Crystals of space group Pm that contain tellurium: calculated lattice parameter c, band gap, lattice parameter b and formation energy

The following values of lattice parameter c, band gap, lattice parameter b and formation energy were obtained from r2SCAN+D3(BJ) calculations in the unnamed code for 11 crystals of space group Pm that contain tellurium.

<table>
<tr><th>crystal</th><th>c (Å)</th><th>band gap (eV)</th><th>b (Å)</th><th>formation energy (eV/atom)</th></tr>
<tr><td>VMo3Te5S3</td><td>13.51</td><td>0.0</td><td>3.316</td><td>-0.519</td></tr>
<tr><td>VMo3Te8</td><td>13.42</td><td>0.0</td><td>3.506</td><td>-0.305</td></tr>
<tr><td>VW3Te4S4</td><td>13.27</td><td>0.0</td><td>3.274</td><td>-0.522</td></tr>
<tr><td>TiW3Te4S4</td><td>13.25</td><td>0.0</td><td>3.281</td><td>-0.572</td></tr>
<tr><td>Ti4Te3Se5</td><td>13.24</td><td>0.0</td><td>3.576</td><td>-0.989</td></tr>
<tr><td>VMo3Te4S4</td><td>13.12</td><td>0.0</td><td>3.264</td><td>-0.622</td></tr>
<tr><td>VMo3Te2S6</td><td>12.67</td><td>0.0</td><td>3.220</td><td>-0.796</td></tr>
<tr><td>Bi3SbTe6</td><td>10.75</td><td>0.6</td><td>4.362</td><td>-0.234</td></tr>
<tr><td>BiSb3Te6</td><td>10.67</td><td>0.4</td><td>4.305</td><td>-0.165</td></tr>
<tr><td>HfTiTe6</td><td>10.04</td><td>0.0</td><td>3.832</td><td>-0.648</td></tr>
<tr><td>Bi4Te2SeS3</td><td>10.03</td><td>1.3</td><td>4.173</td><td>-0.352</td></tr>
</table>

The formation energy is highest for BiSb3Te6, at -0.165 eV/atom, and lowest for Ti4Te3Se5, at -0.989 eV/atom. Crystals with a higher formation energy tend to have a larger band gap as well. An exception is found in BiSb3Te6 and Bi4Te2SeS3: although the formation energy of BiSb3Te6 is higher (-0.165 eV/atom against -0.352 eV/atom), its band gap is smaller than that of Bi4Te2SeS3 (0.4 eV against 1.3 eV). The 3 crystals that contain bismuth have a mean formation energy of -0.250 eV/atom, while the others have a mean of -0.622 eV/atom.